## Calculated values of work function, surface energy and density of states near the Fermi level for a set of films that contain tantalum

This table collects 7 films that contain tantalum. Their work function, surface energy and density of states near the Fermi level were calculated with Quantum ESPRESSO 7.5 at the PBEsol level.

| crystal | crystal structure | film | work function (eV) | surface energy (J/m²) | DOS within 0.2 eV of the Fermi level (states/eV per atom) |
|---|---|---|---|---|---|
| Ta2W2CN3(100) | Imm2 | 4.4 Å | 4.3 | 3.381 | 0.729 |
| TiTaNbC3(010) | Imm2 | 4.4 Å | 3.6 | 2.030 | 0.432 |
| TaWMo(010) | Fmm2 | 11.3 Å | 4.8 | 3.141 | 0.736 |
| TaN(10-10) | P-62m | 15.0 Å | 3.9 | 3.717 | 0.359 |
| Zr2TaC3(10-10) | P-3m1 | 8.4 Å | 3.6 | 3.652 | 0.398 |
| Ta3CN2(010) | Ama2 | 4.5 Å | 4.7 | 3.834 | 0.828 |
| TaNbRu2(100) | P2/m | 4.5 Å | 4.5 | 2.367 | 0.828 |

There is a general trend in the table for the density of states near the Fermi level to be higher where the work function is larger. The trend does not hold for TaWMo(010) and TaNbRu2(100). TaWMo(010) has a larger work function than TaNbRu2(100) (4.8 eV and 4.5 eV). Its density of states near the Fermi level of 0.736 states/eV per atom is still lower than the 0.828 states/eV per atom of TaNbRu2(100).